### Calculated distance to the site's neighbours, change in volume per atom and maximum gap near the Fermi level of point defects in crystals that contain arsenic

The table below lists the distance to the site's neighbours, change in volume per atom and maximum gap near the Fermi level of 10 point defects in crystals that contain arsenic. All values were calculated with r2SCAN in VASP 6.6.1.

```
crystal,crystal structure,defect,mean distance to neighbours (Å),change in volume (%),max. gap near the Fermi level (eV)
InAs,zinc blende,25% Mg,2.6009,-1.67,0.7
CaAs2O6,P-31m,"Si-doped, cell of 27 atoms",1.7840,-1.19,4.3
CdAs2,I4_122,"Hf-doped, cell of 24 atoms",2.6441,-1.02,0.2
Al4SbAsP2,R3m,"Te-doped, cell of 32 atoms",2.6813,-0.52,0.9
AlGaInAs3,Pm,"Zn-doped, cell of 24 atoms",2.4661,-0.32,0.9
GaAs,zinc blende,6.25% Si,2.3827,-0.28,1.0
GaAlAs2,Cm,12.5% Si,2.4113,-0.07,0.9
AlGa2SbAs2,Cm,8.33% Ge,2.4333,0.05,0.9
Ga5As4P,Cm,"Se-doped, cell of 50 atoms",2.5575,1.09,1.1
Al2In3As5,Cm,"Te-doped, cell of 30 atoms",2.8382,2.73,0.8
```

In most cases, a crystal whose distance to the site's neighbours is larger has a maximum gap near the Fermi level that is smaller. The trend does not hold for Se-doped Ga5As4P and GaAlAs2 with 12.5% Si. Although the distance to the site's neighbours of Se-doped Ga5As4P is larger (2.5575 Å compared with 2.4113 Å), its maximum gap near the Fermi level of 1.1 eV is larger than the 0.9 eV of GaAlAs2 with 12.5% Si. The same kind of deviation appears for Te-doped Al4SbAsP2 and InAs with 25% Mg. The distance to the site's neighbours is larger for Te-doped Al4SbAsP2 (2.6813 Å) than for InAs with 25% Mg (2.6009 Å), and yet Te-doped Al4SbAsP2 has the larger maximum gap near the Fermi level, 0.9 eV compared with 0.7 eV.